Point defects in crystals that contain manganese: change in volume per atom, maximum atomic spin moment, substitution energy and distance to the site's neighbours

Listed are 10 point defects in crystals that contain manganese together with their change in volume per atom, maximum atomic spin moment, substitution energy and distance to the site's neighbours. The numbers come from calculations with PBE, run in VASP.

```
crystal   crystal structure                      defect  change in volume (%)  max. spin moment of an atom (μB)  substitution energy (eV)  mean distance to neighbours (Å)
Sc2MnSe4           I4_1/amd  Cr-doped, cell of 28 atoms                 -0.27                             4.222                       0.9                           2.5197
CaMnSi               P4/nmm  Ge-doped, cell of 24 atoms                  0.34                             2.161                       0.1                           2.4838
Mg2Mn2N                Cmmm  Cu-doped, cell of 30 atoms                 -0.81                             3.739                      -1.2                           2.8822
Mn4Al11                 P-1  Ti-doped, cell of 30 atoms                  2.38                             1.628                       0.4                           2.7126
TiMnO3                  R-3   V-doped, cell of 40 atoms                 -0.59                             4.303                       2.3                           1.9834
MnS                    R-3m  Ga-doped, cell of 28 atoms                  0.41                             4.147                       0.5                           2.5999
MnO               rock salt  Sb-doped, cell of 32 atoms                  4.63                             4.416                       2.3                           2.3142
MnB2                 P6/mmm  Ni-doped, cell of 24 atoms                  0.00                             2.368                       1.7                           2.2729
CaMn2Sb2              P-3m1  Bi-doped, cell of 30 atoms                  0.66                             3.876                       0.6                           2.7992
Mn2AlB2                Cmmm  Br-doped, cell of 25 atoms                 13.42                             0.572                       8.2                           2.2128
```

- The highest substitution energy in the table belongs to Br-doped Mn2AlB2, at 8.2 eV. At the other end, Cu-doped Mg2Mn2N has the lowest substitution energy, at -1.2 eV.
- Crystals with a higher substitution energy tend to have a smaller distance to the site's neighbours, though the trend has exceptions.
- There are exceptions, Bi-doped CaMn2Sb2 among them. Its substitution energy (0.6 eV) is higher than that of Ge-doped CaMnSi (0.1 eV), while its distance to the site's neighbours (2.7992 Å) is larger than that of Ge-doped CaMnSi (2.4838 Å).

For the defect energies, the defects are neutral and the reference for exchanged atoms is the pure elements.